Maximum gap near the Fermi level and maximum atomic spin moment in point defects in crystals that contain germanium

The table holds the maximum gap near the Fermi level and maximum atomic spin moment of 6 point defects in crystals that contain germanium. All values are my own calculations with revTPSS, run in VASP. I used structures relaxed with PBE as input for these calculations.

| crystal | crystal structure | defect | max. gap near the Fermi level (eV) | max. spin moment of an atom (μB) |
|---|---|---|---|---|
| Zr3Ge3N8 | R3 | N vacancy (next to 1 Ge and 2 Zr), cell of 27 atoms | 1.0 | 0.2 |
| SiGeO4 | C2 | P-doped, cell of 36 atoms | 1.6 | 0.4 |
| Mg2SiGeN4 | Pc | C-doped, cell of 32 atoms | 2.1 | 0.3 |
| Mg2SiGeO6 | Cm | Mg vacancy (6-fold site), cell of 29 atoms | 2.7 | 0.5 |
| Hf2GeO6 | C222 | 16.7% N | 2.8 | 0.5 |
| Si5GeN8 | I-4 | B-doped, cell of 28 atoms | 3.5 | 0.1 |

Of all entries, B-doped Si5GeN8 comes out with the largest maximum gap near the Fermi level (3.5 eV), while the N vacancy in Zr3Ge3N8 has the smallest (1.0 eV). There is no clear tendency linking the maximum gap near the Fermi level to the maximum atomic spin moment among these crystals.